**Computed volume per atom and density of crystals of space group P4/mmm**

We run revPBE calculations in SIESTA 5.4.2 on 10 crystals of space group P4/mmm and collect their volume per atom and density in the table below.

| crystal | volume per atom (Å³) | density (g/cm³) |
|---|---|---|
| LiBi | 24.910 | 7.20 |
| Mg4GeSn | 24.881 | 3.21 |
| Cd2SeS | 22.959 | 6.07 |
| InAu6Sn | 19.815 | 14.83 |
| MoSeO2 | 18.643 | 4.61 |
| Ba2ZrNbO6 | 14.867 | 6.20 |
| CoNiSi4 | 13.219 | 4.81 |
| CaMgF4 | 12.732 | 3.05 |
| SrTi2PbO6 | 12.610 | 6.41 |
| CaTi2SnO6 | 12.234 | 4.76 |

Volume per atom goes up and down with no clear relation to density in these crystals. Here is the rule we use: density equals mean atomic mass over volume per atom. Taking u for the mass and Å³ for the volume, we multiply by 1.6605 for g/cm³.